### Calculated mean nearest-neighbour distance, elastic constant C44 and estimated Vickers hardness of crystals of space group P-4m2

The table below lists the mean nearest-neighbour distance, elastic constant C44 and estimated Vickers hardness of 7 crystals of space group P-4m2, as calculated with PET-MAD-S 1.6 in UPET 0.3.1.

```
crystal,mean nearest-neighbour distance (Å),C44 (GPa),estimated Vickers hardness (GPa)
GaInN2,2.0162,111.61,11.7
GaAlP2,2.3654,62.79,7.3
Si3Sn,2.4395,52.08,6.3
Ga3AlAs4,2.4553,51.99,6.1
GeSn2C,2.3490,45.36,5.6
In4Sb3P,2.7411,30.45,3.4
In4Sb3As,2.7676,29.94,3.4
```

A general tendency may be observed here: the larger the mean nearest-neighbour distance, the lower, as a rule, the elastic constant C44. One exception is Si3Sn. Its mean nearest-neighbour distance of 2.4395 Å exceeds the 2.3490 Å of GeSn2C, while its elastic constant C44, at 52.08 GPa, is higher than that of GeSn2C, at 45.36 GPa.